Data on point defects in crystals that contain silicon: defect formation energy and gap between filled and empty levels

Each of the 6 point defects in crystals that contain silicon below appears with its defect formation energy and gap between filled and empty levels, computed with PBEsol in VASP.

\begin{tabular}{lrrrr}
\hline
crystal & crystal structure & defect & defect formation energy (eV) & gap between filled and empty levels (eV) \\
\hline
NiSi3P4 & Fmm2 & Si-on-Ni antisite, +0.75\% biaxial strain in the (110) plane, cell of 32 atoms & 3.572 & 0.000 \\
SiGe & Imm2 & Si vacancy, cell of 31 atoms & 2.764 & 0.000 \\
SiGeSn2 & P-4m2 & Si-on-Ge antisite, +0.5\% biaxial strain in the (001) plane, cell of 32 atoms & 0.224 & 0.000 \\
Si3Ge4 & R3m & Ge-on-Si antisite (site 6 of 6), cell of 42 atoms & 0.011 & 0.431 \\
SiGe5 & I-4m2 & Ge-on-Si antisite, cell of 30 atoms & -0.007 & 0.267 \\
SiSnSe2S2 & C2 & Si-on-Sn antisite, +3\% biaxial strain in the (001) plane, cell of 30 atoms & -0.443 & 1.747 \\
\hline
\end{tabular}

Across the table, gap between filled and empty levels and defect formation energy tend to move in opposite directions: where the gap between filled and empty levels is larger, the defect formation energy is mostly lower. This does not hold for the Ge-on-Si antisite in Si3Ge4 and the Ge-on-Si antisite in SiGe5. The gap between filled and empty levels of the Ge-on-Si antisite in Si3Ge4 is larger (0.431 eV against 0.267 eV), while its defect formation energy is higher (0.011 eV against -0.007 eV).

All defects here carry no charge. Their energies refer to atoms exchanged with the pure elements.